Calculated minimum optical phonon frequency and shear modulus for crystals of space group Amm2 that contain silicon

We calculate the minimum optical phonon frequency and shear modulus of 18 crystals of space group Amm2 that contain silicon with PET-OMat-S in UPET 0.3.1 and collect the values in the table below.

```
crystal      min. optical phonon at Γ (cm⁻¹)  shear modulus (GPa)
Si3SnC4                                  155                140.5
Ti2VSi3                                  148                 72.2
HfTi3Si8                                 145                 88.5
Mo2SiGe3                                 144                132.4
ZrHfTi2Si8                               140                 87.0
NbWSi2Ge2                                134                124.9
SrZrSi2                                  124                 39.1
Ti3WSi8                                  110                 82.7
Zr2Ru3MoSi3                              107                 90.7
Co3Pd2RuSi3                              101                 77.2
Ti3Co2NiSi3                              100                 89.0
CoRu5Si2Ge                                90                 87.8
Zr2VPd3Si3                                86                 70.0
CoPd5Si2Ge                                65                 45.7
Ni2Pt4SiGe2                               53                 46.5
PdPtSi                                    50                 48.7
Si3Ge3SnC                                 45                 24.2
Si2Ge3Sn2C                                35                 27.6
```

The minimum optical phonon frequency ranges from 35 cm⁻¹ for Si2Ge3Sn2C to 155 cm⁻¹ for Si3SnC4. In most pairs of crystals, the one with the higher minimum optical phonon frequency also has the higher shear modulus. Ti2VSi3 breaks the pattern relative to Zr2Ru3MoSi3. Its minimum optical phonon frequency is higher (148 cm⁻¹ against 107 cm⁻¹), and still its shear modulus is lower (72.2 GPa against 90.7 GPa). A further counterexample comes from SrZrSi2 and CoRu5Si2Ge. The minimum optical phonon frequency of SrZrSi2 (124 cm⁻¹) exceeds that of CoRu5Si2Ge (90 cm⁻¹), yet SrZrSi2 has a shear modulus of 39.1 GPa, which is lower than the 87.8 GPa of CoRu5Si2Ge. Crystals that contain titanium (5 of them) reach a mean minimum optical phonon frequency of 129 cm⁻¹, against 91 cm⁻¹ for the rest.